Computed in-plane Young's modulus and electron affinity of selected single layers

This table collects calculated in-plane Young's modulus and electron affinity for 14 single layers. The calculations were carried out in the unnamed plane-wave code with r2SCAN.

```
crystal   in-plane Young's modulus (N/m)  electron affinity (eV)
InBiSe3                             71.3                   5.855
GaInSe3                             78.5                   5.852
ZrSeS                               73.3                   5.272
SnSe2                               64.2                   5.234
ZrSe2                               68.0                   5.114
BP                                 143.5                   4.181
ZnGa2Se4                           107.9                   4.141
PbCl2                               16.3                   4.108
MnBr2                               32.4                   3.870
InTe                                45.1                   3.765
PbI2                                14.6                   3.759
WTe2                                91.3                   3.739
W3Te2Se4                           110.8                   3.630
Cd2PbBr6                            22.2                   3.402
```

Looking at the electron affinity, the two ends of the range are InBiSe3 at 5.855 eV and Cd2PbBr6 at 3.402 eV. Knowing the in-plane Young's modulus of a crystal in this table does not say much about its electron affinity. For the 7 crystals that contain selenium, the average electron affinity comes to 5.014 eV, against 3.832 eV for the remaining crystals.